The formation energy and effective electron mass given below for 7 crystals of three elements were obtained from rev-vdW-DF2 calculations performed with VASP.

```
crystal,structure,formation energy (eV/atom),electron mass (mₑ)
Cr3WO12,Pm,-1.7880,1.754
Mg3GeO4,C2/m,-2.2055,0.844
SnPb3I8,P3m1,-0.9105,0.354
CrWO6,Amm2,-1.9464,0.541
Sc4GeTe7,P-3m1,-1.0036,0.608
GaB7N8,Imm2,-0.9416,0.586
SbSI,Pnma,-0.5521,0.320
```

On the whole, the formation energy tends to be lower where the effective electron mass is larger. The trend does not hold for Sc4GeTe7 and CrWO6. The effective electron mass is larger for Sc4GeTe7 (0.608 mₑ) than for CrWO6 (0.541 mₑ), but the formation energy of Sc4GeTe7, -1.0036 eV/atom, is higher than the -1.9464 eV/atom of CrWO6. Of the crystals listed, 3 contain oxygen. Their effective electron mass averages 1.046 mₑ, whereas the remaining crystals average 0.467 mₑ. The values of effective electron mass span the interval between 0.320 mₑ, for SbSI, and 1.754 mₑ, for Cr3WO12.